The table below lists the minimum direct gap, electron affinity and ionisation energy of 14 films that contain magnesium, all calculated with r2SCAN in the unnamed plane-wave code. The geometries used here come from an earlier relaxation with PBE.

| crystal | crystal structure | film | minimum direct gap (eV) | electron affinity (eV) | ionisation energy (eV) |
|---|---|---|---|---|---|
| MgTiO3(11-20) | R-3 | 5.1 Å | 3.6 | 3.6 | 7.119 |
| MgGeO3(001) | C2/m | 22.9 Å | 2.0 | 4.6 | 6.583 |
| MgZn2O3(010) | – | 15 Å, Zn at the surface | 2.0 | 4.3 | 6.331 |
| MgZn3Se2S2(11-20) | P3m1 | 8.0 Å | 2.8 | 3.4 | 6.265 |
| MgZn3CdGeO6(10-10) | – | 10 Å, Ge at the surface | 1.7 | 4.3 | 5.897 |
| Mg2ZnCdO4(010) | Cm | 8.4 Å | 2.0 | 3.8 | 5.860 |
| SrMgO2(001) | Pnma | 11.4 Å | 3.4 | 2.5 | 5.749 |
| MgZnCdO3(11-20) | P3m1 | 4.7 Å | 1.6 | 4.1 | 5.560 |
| Mg3Zn4Cd2O9(010) | – | 15 Å, Cd at the surface | 1.3 | 4.2 | 5.455 |
| MgZnSe2(110) | P4/mmm | 10.9 Å | 0.7 | 5.1 | 5.338 |
| MgZn4O5(10-10) | – | 14 Å, Mg at the surface | 1.5 | 3.8 | 5.304 |
| MgZn3O4(11-20) | R-3m | 6.1 Å | 0.9 | 4.3 | 5.259 |
| Mg2Zn3SnSe3S3(10-10) | P31m | 6.0 Å | 1.8 | 3.5 | 5.102 |
| Ca2MgZn3Sb4(10-11) | – | 14 Å, Mg at the surface | 0.8 | 2.8 | 3.619 |

At the upper end of the range of minimum direct gap lies MgTiO3(11-20) with 3.6 eV, and at the lower end MgZnSe2(110) with 0.7 eV. Crystals with a higher ionisation energy tend to have a larger minimum direct gap as well.

One deviation concerns Mg3Zn4Cd2O9(010) and Mg2Zn3SnSe3S3(10-10), where the ionisation energy is higher for Mg3Zn4Cd2O9(010) (5.455 eV, compared with 5.102 eV for Mg2Zn3SnSe3S3(10-10)) but the minimum direct gap of Mg3Zn4Cd2O9(010) (1.3 eV) is smaller than that of Mg2Zn3SnSe3S3(10-10) (1.8 eV). A similar ionisation energy does not guarantee a similar minimum direct gap: Mg2ZnCdO4(010) and SrMgO2(001) have 5.860 eV and 5.749 eV, respectively, but 2.0 eV and 3.4 eV.